Reading a table of layer spacing and band gap for sheets that contain chlorine

We calculated the layer spacing and band gap of 18 sheets that contain chlorine with PBE+D3(BJ), running the calculations in GPAW. The table gathers the results.

```
crystal                         form  layer spacing (Å)  band gap (eV)
BiTeCl                      4 layers             6.2479           0.00
PtBrCl          parallel, Br over Cl             6.1240           0.00
ScCuAsCl                    3 layers             6.9838           0.00
Li2Mo6P3Cl3                 2 layers             7.0121           0.00
CuBrCl                      5 layers             5.7361           0.00
TaAsCl                      2 layers             6.9669           0.00
ScVAs2Cl2                   2 layers             6.8613           0.00
ZrPCl                       3 layers             5.9612           0.71
In2NCl                      2 layers             5.1979           1.03
ZrHfP2Cl2                   2 layers             5.9872           1.20
Ga2Te2ICl                   3 layers             7.7381           1.52
ZrHfN2Cl2                   2 layers             9.2004           2.04
HfNCl                       2 layers             8.0434           2.16
LiGaCl4                     2 layers             5.8413           3.20
ZnCl2                       5 layers             5.3883           3.89
CaMgCl4                     2 layers             5.8405           5.33
CaCl2        turned 180°, Cl over Cl             6.5066           5.58
MgCl2                       2 layers             5.8908           5.95
```

It is worth checking whether layer spacing and band gap are related. In this table they show no clear connection. Scanning the layer spacing column, you will find the largest value for ZrHfN2Cl2, at 9.2004 Å, and the smallest for In2NCl, at 5.1979 Å. If we take only the crystals that contain hafnium, there are 3 of them, and their mean layer spacing is 7.7437 Å. The remaining ones come to 6.2865 Å.